## Table of minimum direct gaps for crystals that contain oxygen

For 17 crystals that contain oxygen, LDA calculations in SIESTA yield the minimum direct gaps shown in the table. We relax all structures with PBEsol before these calculations. The mean atomic mass column reflects the formula of each crystal, not a computed value.

```
crystal,structure,minimum direct gap (eV),mean atomic mass (u)
SiO2,C222_1,5.71,20.0
FeBO3,R-3c,0.48,22.9
Si3GeO8,Immm,3.67,23.7
ScAlO3,R-3c,3.98,24.0
Li4TaAlO6,Amm2,3.55,27.6
YScO3,R32,4.36,36.4
Ga2O3,C2/m,2.17,37.5
Zr3GeO8,R-3m,2.19,39.5
ZrO2,fluorite,3.68,41.1
ScInO3,C2/m,2.89,41.6
TaAlO4,C2/m,4.30,45.3
Zr3HfO8,Pmm2,4.10,48.3
HfTiO4,P-42_1m,2.38,48.4
BaNiO3,P6_3mc,1.07,48.8
WO3,P-42_1m,0.93,58.0
MoPbO4,I4_1/a,2.61,61.2
HfO2,Pbca,3.80,70.2
```

The minimum direct gap ranges from 0.48 eV for FeBO3 up to 5.71 eV for SiO2. These results do not tie the mean atomic mass to the minimum direct gap in any consistent way.